Computed values: formation energy, density of states near the Fermi level and mean nearest-neighbour distance of crystals of space group P-4m2

VASP 6.6.1 was used with PBEsol to calculate the formation energy, density of states near the Fermi level and mean nearest-neighbour distance of 19 crystals of space group P-4m2. The table gives the results.

| crystal | formation energy (eV/atom) | DOS within 0.2 eV of the Fermi level (states/eV per atom) | mean nearest-neighbour distance (Å) |
|---|---|---|---|
| TiWO4 | -2.28 | 1.071 | 1.992 |
| LiAgGeN2 | 0.11 | 0.155 | 2.016 |
| Al2AsN | -0.61 | 0.249 | 2.081 |
| AlInSb2N4 | 0.19 | 0.351 | 2.105 |
| Ta2GeC | 0.34 | 0.638 | 2.175 |
| SiSn2C | 0.66 | 0.117 | 2.336 |
| In3AgSe2N2 | -0.11 | 0.176 | 2.341 |
| Mn2Co3Ni3 | 0.00 | 1.407 | 2.438 |
| Co4Ni3W | -0.01 | 0.910 | 2.463 |
| MoSnS4 | -0.23 | 0.797 | 2.529 |
| La2MnFeSi2 | -0.56 | 1.050 | 2.570 |
| Hf2CuAuSi4 | -0.51 | 0.400 | 2.608 |
| Nb2Al3Co3 | -0.21 | 1.099 | 2.636 |
| In2Ni2SnSb | -0.19 | 0.440 | 2.662 |
| Li3MgGa4 | -0.22 | 0.351 | 2.742 |
| LuMgZn3In3 | -0.16 | 0.382 | 2.954 |
| HfAlTlBi2 | 0.15 | 0.692 | 2.987 |
| Ca2Si3Pb3 | -0.07 | 0.370 | 3.131 |
| Th2BiPTe2 | -1.01 | 0.429 | 3.136 |

For Th2BiPTe2, the mean nearest-neighbour distance is 3.136 Å. No other crystal here reaches that. At the other end stands TiWO4, with 1.992 Å. The table shows no clear relation between the formation energy and the mean nearest-neighbour distance.